We calculate the bulk modulus, formation energy and elastic constant C33 of 9 crystals of four elements with r2SCAN, using VASP, and collect the values in the table below.

\begin{tabular}{lrrr}
\hline
crystal & bulk modulus (GPa) & formation energy (eV/atom) & C33 (GPa) \\
\hline
In2CuBiSe2 (I-4m2) & 49.62 & -0.3252 & 59.53 \\
In2AgAsSe2 (I-4m2) & 53.29 & -0.4764 & 67.77 \\
Pb3TeSeS (P3m1) & 49.61 & -0.6071 & 71.53 \\
Mg2InCuS4 (I-42m) & 66.13 & -1.1393 & 84.20 \\
MgHg3Se2S2 (R3m) & 53.63 & -0.5436 & 86.00 \\
Al3CuAs2Te2 (P-4m2) & 66.04 & -0.5143 & 96.08 \\
Ba2ZrPbO6 (P4/mmm) & 148.21 & -2.7966 & 291.18 \\
Al4CN2O (I-42m) & 189.26 & -1.5602 & 297.90 \\
CuGePF (P4/mmm) & 89.39 & -0.5825 & 315.44 \\
\hline
\end{tabular}

In general, the elastic constant C33 rises with the bulk modulus, although not in every case. The tendency does not hold between In2CuBiSe2 and Pb3TeSeS: the bulk modulus is 49.62 GPa for In2CuBiSe2 and 49.61 GPa for Pb3TeSeS, but the elastic constant C33 is 59.53 GPa for In2CuBiSe2 and 71.53 GPa for Pb3TeSeS, so In2CuBiSe2 has the lower elastic constant C33.